### Calculated volume per atom and formation energy of crystals that contain tungsten

The table below holds the volume per atom and formation energy of 12 crystals that contain tungsten, obtained from r2SCAN calculations performed in VASP. The column of mean atomic mass is derived from the formula alone.

| crystal | volume per atom (Å³) | formation energy (eV/atom) | mean atomic mass (u) |
|---|---|---|---|
| Ti3WSi2Ge2 (Pmm2) | 15.350 | -0.32 | 66 |
| GaCuW2O8 (C2/c) | 10.784 | -2.04 | 52 |
| W3P2N (R32) | 13.143 | -0.10 | 105 |
| WAs (wurtzite) | 17.330 | 0.50 | 129 |
| TiTa2W2C5 (Imm2) | 10.644 | -0.45 | 84 |
| WO3 (Cmcm) | 14.002 | -2.26 | 58 |
| AlW (Cmme) | 15.641 | 0.09 | 105 |
| HfW3O8 (C222) | 11.395 | -2.29 | 72 |
| WSn2 (P6_222) | 19.354 | 0.57 | 140 |
| Nb2W3 (I4/mmm) | 16.635 | -0.05 | 147 |
| Ti3Al2W3C4 (P-3m1) | 12.288 | -0.56 | 66 |
| Ti2WSiO8 (Pm) | 9.973 | -2.86 | 36 |

A higher formation energy mostly goes with a larger volume per atom. The trend does not hold for TiTa2W2C5 and WO3. Although the formation energy of TiTa2W2C5 is higher (-0.45 eV/atom versus -2.26 eV/atom), its volume per atom, 10.644 Å³, is smaller than that of WO3, 14.002 Å³.

For the 4 crystals that contain oxygen, the volume per atom averages 11.539 Å³, compared with 15.048 Å³ for the rest. With 19.354 Å³, WSn2 shows the largest volume per atom. Ti2WSiO8 shows the smallest, with 9.973 Å³.